Each of the 9 crystals of space group P6/mmm in the table was calculated with PBE in the unnamed plane-wave code, and the table gives the resulting shortest interatomic distance and volume per atom.

```json
[
  {"crystal": "AlB2", "shortest distance (Å)": 1.74, "volume per atom (Å³)": 8.6},
  {"crystal": "TiB2", "shortest distance (Å)": 1.75, "volume per atom (Å³)": 8.6},
  {"crystal": "MgB2", "shortest distance (Å)": 1.78, "volume per atom (Å³)": 9.6},
  {"crystal": "ZrB2", "shortest distance (Å)": 1.83, "volume per atom (Å³)": 10.3},
  {"crystal": "WO3", "shortest distance (Å)": 1.91, "volume per atom (Å³)": 15.3},
  {"crystal": "Li3N", "shortest distance (Å)": 1.93, "volume per atom (Å³)": 11.1},
  {"crystal": "CoSn", "shortest distance (Å)": 2.61, "volume per atom (Å³)": 17.1},
  {"crystal": "Ti", "shortest distance (Å)": 2.65, "volume per atom (Å³)": 17.2},
  {"crystal": "TlPt", "shortest distance (Å)": 2.75, "volume per atom (Å³)": 24.9}
]
```

There is a general tendency for a larger volume per atom to go with a larger shortest interatomic distance. The tendency does not hold for WO3 and Li3N. Although the volume per atom of WO3 is larger (15.3 Å³ compared with 11.1 Å³), its shortest interatomic distance of 1.91 Å is smaller than the 1.93 Å of Li3N.

The shortest interatomic distance ranges from 1.74 Å for AlB2 to 2.75 Å for TlPt. The 4 crystals that contain boron have a mean shortest interatomic distance of 1.77 Å, compared with 2.37 Å for the others.